## Computed mean nearest-neighbour distance and density of states near the Fermi level in sheets that contain antimony

The table below lists the mean nearest-neighbour distance and density of states near the Fermi level of 10 sheets that contain antimony, all calculated with LDA in CP2K.

| crystal | form | mean nearest-neighbour distance (Å) | DOS within 0.2 eV of the Fermi level (states/eV per atom) |
|---|---|---|---|
| SbP2 | single layer | 2.371 | 0.30 |
| VSbS4 | single layer | 2.374 | 0.35 |
| Ni2SbTe2 | 2 layers | 2.548 | 0.50 |
| GeSb2S4 | parallel, S over Sb | 2.626 | 0.09 |
| VSbTe4 | single layer | 2.717 | 0.51 |
| GaSb | turned 180°, Sb over Ga | 2.736 | 0.40 |
| GeSb2Se4 | parallel, Se over a deeper Se | 2.751 | 0.10 |
| GaSb3Te2Se4 | 2 layers | 2.758 | 0.10 |
| AlSb | single layer | 2.761 | 0.45 |
| GaSbTe3 | single layer | 2.866 | 0.40 |

There is no evident connection here between the density of states near the Fermi level and the mean nearest-neighbour distance. Among these crystals, GaSbTe3 has the largest mean nearest-neighbour distance, at 2.866 Å, while SbP2 has the smallest, at 2.371 Å.